Calculations with optB88-vdW in SIESTA 5.4.2 give the density of states near the Fermi level and work function of the 13 films that contain copper listed here. The crystal structures had been relaxed with PBEsol before these calculations.

| crystal | crystal structure | film | DOS within 0.2 eV of the Fermi level (states/eV per atom) | work function (eV) |
|---|---|---|---|---|
| Al3Cu2Ir(010) | Cmmm | 18.8 Å | 0.317 | 4.724 |
| InCu6Sn(001) | – | 10 Å, In at the surface | 0.319 | 4.399 |
| NiCu5(010) | Cmmm | 5.3 Å | 0.329 | 4.770 |
| Cu3Sn(001) | – | 10 Å, Sn at the surface | 0.365 | 4.404 |
| Al3Cu2(010) | – | 9 Å, Al at the surface | 0.369 | 4.050 |
| MgAl2Cu2(010) | – | 9 Å, Mg at the surface | 0.396 | 3.335 |
| CuAg2Sn(100) | Pmn2_1 | 4.6 Å | 0.489 | 4.503 |
| ZrCuSiAs(100) | P4/nmm | 5.5 Å | 0.625 | 4.559 |
| TiCu6Sn(001) | – | 10 Å, Ti at the surface | 0.721 | 3.655 |
| NiCu2Pt(010) | C2/m | 6.6 Å | 0.944 | 4.724 |
| Hf4CuAu(110) | – | 9 Å, Cu at the surface | 1.249 | 3.330 |
| NiCu(10-10) | R-3m | 5.0 Å | 1.314 | 4.837 |
| CoNiCu(100) | Imm2 | 4.9 Å | 1.349 | 4.302 |

The density of states near the Fermi level ranges from 0.317 states/eV per atom for Al3Cu2Ir(010) to 1.349 states/eV per atom for CoNiCu(100). There is no obvious connection here between the work function and the density of states near the Fermi level.

For NiCu5(010) the work function is 4.770 eV and for NiCu2Pt(010) it is 4.724 eV, almost the same. Their density of states near the Fermi level, at 0.329 states/eV per atom and 0.944 states/eV per atom, is clearly different. Of the crystals listed, 4 contain nickel. Their mean density of states near the Fermi level is 0.984 states/eV per atom, while that of the others is 0.539 states/eV per atom.